The table lists the density of states near the Fermi level, change in volume per atom and distance to the site's neighbours of 10 point defects in crystals that contain platinum. All values were calculated with r2SCAN in VASP.

| crystal | crystal structure | defect | DOS within 0.4 eV of the Fermi level (states/eV per atom) | change in volume (%) | mean distance to neighbours (Å) |
|---|---|---|---|---|---|
| PtTe2 | CdI2 type | P-doped, cell of 27 atoms | 0.33 | -1.059 | 2.456 |
| PtSi | Pnma | 12.5% Zr | 0.36 | 3.320 | 2.763 |
| PtSn | NiAs type | 6.25% Ag | 0.37 | 0.619 | 2.809 |
| Pd2Pt2GeSn | Pmmm | 25% In | 0.36 | 3.116 | 2.916 |
| Co2NiPtSi4 | Pm | 12.5% Al | 0.28 | 0.918 | 2.507 |
| Pt2SiGe | Pmn2_1 | 12.5% Ga | 0.24 | -0.284 | 2.686 |
| Pt | fcc | Cu-doped, cell of 27 atoms | 1.36 | -0.797 | 2.745 |
| PtBi | NiAs type | 25% Sn | 0.42 | -2.805 | 2.833 |
| AgPtRu2 | P3m1 | 5.56% Au | 0.72 | 0.660 | 2.753 |
| CoPt | P4/mmm | Ru-doped, cell of 32 atoms | 0.84 | 0.950 | 2.686 |

There is no clear link between the distance to the site's neighbours and the change in volume per atom here. The change in volume per atom ranges from -2.805 % for PtBi with 25% Sn to 3.320 % for PtSi with 12.5% Zr.